For this report I calculated the work function and density of states near the Fermi level of 6 films that contain platinum, using PBEsol in PySCF 2.15.1, and the results are gathered in the table below.

| crystal | crystal structure | film | work function (eV) | DOS within 0.2 eV of the Fermi level (states/eV per atom) |
|---|---|---|---|---|
| PdPt(101) | P4/mmm | 13.5 Å | 5.618 | 1.89 |
| AuPd3Pt2(101) | – | 14 Å, Au at the surface | 5.450 | 1.64 |
| AuPt2(111) | – | 14 Å, Au at the surface | 5.519 | 1.22 |
| InPt4Sb(010) | C2/m | 4.0 Å | 4.932 | 0.54 |
| PdPtSiGe(100) | Pmn2_1 | 5.4 Å | 4.659 | 0.48 |
| PtSb2(001) | Pa-3 | 9.7 Å | 4.702 | 0.33 |

- Looking at the density of states near the Fermi level, the two ends of the range are PdPt(101) at 1.89 states/eV per atom and PtSb2(001) at 0.33 states/eV per atom.
- There is a general tendency for the work function to be larger where the density of states near the Fermi level is higher.
- One exception concerns AuPd3Pt2(101) and AuPt2(111). The density of states near the Fermi level is higher for AuPd3Pt2(101) (1.64 states/eV per atom) than for AuPt2(111) (1.22 states/eV per atom), while the work function of AuPd3Pt2(101), at 5.450 eV, is smaller than that of AuPt2(111), at 5.519 eV.
- Averaged over the 3 crystals that contain palladium, the density of states near the Fermi level is 1.34 states/eV per atom, compared with 0.70 states/eV per atom for the rest.